The table below lists the change in volume per atom and distance to the site's neighbours of 13 point defects in crystals that contain carbon. All values were calculated with PET-OMat-S in UPET.

```
crystal,crystal structure,defect,change in volume (%),mean distance to neighbours (Å)
Si3GeC2,I-4m2,25% N,7.47,1.88
Si6GeC5,Cm,8.33% Sb,4.02,2.17
Hf2Ti2CN3,R-3m,8.33% P,3.42,2.38
Zr3Ta4C7,C2/m,7.14% P,3.30,2.46
Ti5Al2C3,R-3m,25% In,1.78,3.06
HfTa3C4,R-3m,"B-doped, +3% biaxial strain in the (111) plane, cell of 32 atoms",0.38,2.30
TaC,rock salt,"Na-doped, cell of 54 atoms",0.38,2.31
TiTa3C4,Pm-3m,25% W,0.07,2.24
VTl2CS,P-6m2,"N-doped, cell of 35 atoms",-0.10,1.97
ZrTaC2,P-3m1,"Hf-doped, cell of 36 atoms",-0.23,2.31
Ta3Nb2C5,C2/m,11.1% W,-0.47,2.22
Zr2CN,R-3m,12.5% Hf,-0.48,2.31
TaSiC2,P3m1,25% B,-3.66,1.79
```

Looking at the change in volume per atom column, Si3GeC2 with 25% N comes out on top with 7.47 % and TaSiC2 with 25% B at the bottom with -3.66 %. Knowing the change in volume per atom of a crystal in this set says little about its distance to the site's neighbours. Among the crystals, 7 contain tantalum. Their mean change in volume per atom is -0.03 %, compared with 2.69 % for the remaining ones.